The mean nearest-neighbour distance and density of crystals of space group C2/m as calculated

The table below lists the mean nearest-neighbour distance and density of 14 crystals of space group C2/m, as I calculated them with rVV10 in the unnamed plane-wave code.

| crystal | mean nearest-neighbour distance (Å) | density (g/cm³) |
|---|---|---|
| Bi2TeSe2 | 2.9907 | 7.28 |
| BiSbTe3 | 2.9809 | 6.76 |
| BiSbSe3 | 2.7554 | 6.45 |
| VCr2Te4Se2 | 2.6016 | 6.12 |
| Ti2TaSe6 | 2.5894 | 6.10 |
| Zr2MoSe6 | 2.6645 | 5.72 |
| BiSbS3 | 2.6002 | 5.40 |
| HfSn2Se2S4 | 2.6355 | 5.22 |
| TiSn2Se2S4 | 2.5718 | 4.48 |
| Nb2O5 | 1.8757 | 4.38 |
| VSnS4 | 2.4426 | 3.94 |
| VCl2 | 2.4843 | 3.20 |
| SiSCl2 | 2.1442 | 2.38 |
| AlB2N3 | 1.5012 | 2.33 |

Where the density is higher, the mean nearest-neighbour distance tends to be larger too. The tendency does not hold for Ti2TaSe6 and HfSn2Se2S4. The density of Ti2TaSe6 is higher (6.10 g/cm³ against 5.22 g/cm³), but its mean nearest-neighbour distance (2.5894 Å) is smaller than that of HfSn2Se2S4 (2.6355 Å). The tendency likewise fails for VCr2Te4Se2 and Zr2MoSe6. With 6.12 g/cm³, VCr2Te4Se2 has the higher density of the two (Zr2MoSe6: 5.72 g/cm³), and still its mean nearest-neighbour distance of 2.6016 Å is smaller than the 2.6645 Å of Zr2MoSe6. The density of Bi2TeSe2, 7.28 g/cm³, is the highest in the table, and that of AlB2N3, 2.33 g/cm³, is the lowest. Averaged over the 3 crystals that contain tellurium, the density is 6.72 g/cm³. For the rest it is 4.51 g/cm³. The density grows steadily as the changing element moves down its group (BiSbS3 5.40 g/cm³, BiSbSe3 6.45 g/cm³, BiSbTe3 6.76 g/cm³). These results say nothing about whether each crystal can be made. Some of the crystals have so far been described only on paper.